Reflectance at 589 nm, band gap and extinction coefficient at 193 nm of crystals that contain oxygen

Using VASP and v2-sregTM, the reflectance at 589 nm, band gap and extinction coefficient at 193 nm were calculated for 6 crystals that contain oxygen. The results are tabulated below. The geometries were taken from an earlier relaxation performed with r2SCAN. Of the quantities listed, the mean atomic mass is the one determined by the formula and not by the calculations.

```
crystal,structure,reflectance at 589 nm (%),band gap (eV),mean atomic mass (u),extinction coefficient at 193 nm
Ba2TiTaO6,Fm-3m,7.36,0.00,59.95,0.941
V2MoO8,Cmm2,26.17,0.92,29.62,1.502
Ta2MoO8,Cmm2,23.17,1.39,53.26,1.183
Nb2MoO8,Cmm2,22.70,1.41,37.25,0.979
Ba2TaAsO6,Fm-3m,20.61,2.38,62.65,1.488
Ba2TaBiO6,R-3,18.30,2.64,76.06,1.385
```

Among the crystals listed, V2MoO8 has the highest reflectance at 589 nm, at 26.17 %, while Ba2TiTaO6 has the lowest, at 7.36 %. A higher reflectance at 589 nm usually goes with a lower mean atomic mass in this table. A case that does not fit is the comparison of Ta2MoO8 (reflectance at 589 nm 23.17 %, mean atomic mass 53.26 u) with Nb2MoO8 (reflectance at 589 nm 22.70 %, mean atomic mass 37.25 u), where the higher reflectance at 589 nm is accompanied by a higher mean atomic mass. In the sequence V2MoO8 26.17 %, Nb2MoO8 22.70 %, Ta2MoO8 23.17 %, where a single element descends its group, the reflectance at 589 nm is not monotonic. The 3 crystals that contain molybdenum have a mean reflectance at 589 nm of 24.01 %, compared with 15.42 % for the others.